Using the unnamed code, the effective electron mass and Young's modulus of 17 crystals that contain gallium were calculated with PBEsol. The results are tabulated below. The mean atomic mass is not a calculated result. It follows directly from the chemical formula.

```json
[
  {"crystal": "AlGa4InAs6", "structure": "Cm", "electron mass (mₑ)": 0.03, "Young's modulus (GPa)": 97.9, "mean atomic mass (u)": 73},
  {"crystal": "GaCd2AgSe4", "structure": "I-42m", "electron mass (mₑ)": 0.04, "Young's modulus (GPa)": 46.2, "mean atomic mass (u)": 90},
  {"crystal": "Ga2In5P7", "structure": "R3m", "electron mass (mₑ)": 0.07, "Young's modulus (GPa)": 91.7, "mean atomic mass (u)": 66},
  {"crystal": "Al2GaIn3As3P3", "structure": "Cm", "electron mass (mₑ)": 0.07, "Young's modulus (GPa)": 89.3, "mean atomic mass (u)": 65},
  {"crystal": "AlGaIn2S6", "structure": "P-6m2", "electron mass (mₑ)": 0.09, "Young's modulus (GPa)": 80.3, "mean atomic mass (u)": 52},
  {"crystal": "AlGaIn2S6", "structure": "R3", "electron mass (mₑ)": 0.11, "Young's modulus (GPa)": 85.5, "mean atomic mass (u)": 52},
  {"crystal": "Al2Ga4SbP5", "structure": "Pm", "electron mass (mₑ)": 0.13, "Young's modulus (GPa)": 113.3, "mean atomic mass (u)": 51},
  {"crystal": "Al3GaSb3P", "structure": "R3m", "electron mass (mₑ)": 0.13, "Young's modulus (GPa)": 82.7, "mean atomic mass (u)": 68},
  {"crystal": "Al2Ga2GeSb2Te", "structure": "C2", "electron mass (mₑ)": 0.15, "Young's modulus (GPa)": 74.3, "mean atomic mass (u)": 80},
  {"crystal": "AlGa2N3", "structure": "I-4m2", "electron mass (mₑ)": 0.21, "Young's modulus (GPa)": 275.9, "mean atomic mass (u)": 35},
  {"crystal": "AlGa2N3", "structure": "Imm2", "electron mass (mₑ)": 0.21, "Young's modulus (GPa)": 276.2, "mean atomic mass (u)": 35},
  {"crystal": "Ga7BN8", "structure": "Pm", "electron mass (mₑ)": 0.21, "Young's modulus (GPa)": 300.8, "mean atomic mass (u)": 38},
  {"crystal": "ScAl2GaN4", "structure": "Pm", "electron mass (mₑ)": 0.31, "Young's modulus (GPa)": 210.3, "mean atomic mass (u)": 28},
  {"crystal": "Sc4AlGaN6", "structure": "C2/m", "electron mass (mₑ)": 0.34, "Young's modulus (GPa)": 351.6, "mean atomic mass (u)": 30},
  {"crystal": "LuGaO3", "structure": "C2/m", "electron mass (mₑ)": 0.34, "Young's modulus (GPa)": 150.8, "mean atomic mass (u)": 59},
  {"crystal": "YScAlGaN4", "structure": "Cm", "electron mass (mₑ)": 0.43, "Young's modulus (GPa)": 178.2, "mean atomic mass (u)": 36},
  {"crystal": "Li3Al2GaO6", "structure": "C2/m", "electron mass (mₑ)": 0.51, "Young's modulus (GPa)": 236.3, "mean atomic mass (u)": 20}
]
```

Crystals with a higher mean atomic mass mostly have a smaller effective electron mass. One exception is given by Al2Ga2GeSb2Te and Al2GaIn3As3P3, with values of mean atomic mass of 80 u and 65 u and values of effective electron mass of 0.15 mₑ and 0.07 mₑ. Here the crystal with the higher mean atomic mass, Al2Ga2GeSb2Te, has the larger effective electron mass. Another exception is found for LuGaO3 and AlGa2N3 (I-4m2). Although LuGaO3 has the higher mean atomic mass (59 u against 35 u), its effective electron mass of 0.34 mₑ is larger than that of AlGa2N3 (I-4m2) (0.21 mₑ). A mean effective electron mass of 0.36 mₑ is found for the 3 crystals that contain scandium. For the others, the mean is 0.16 mₑ. The effective electron mass is largest for Li3Al2GaO6 and smallest for AlGa4InAs6, with values of 0.51 mₑ and 0.03 mₑ respectively.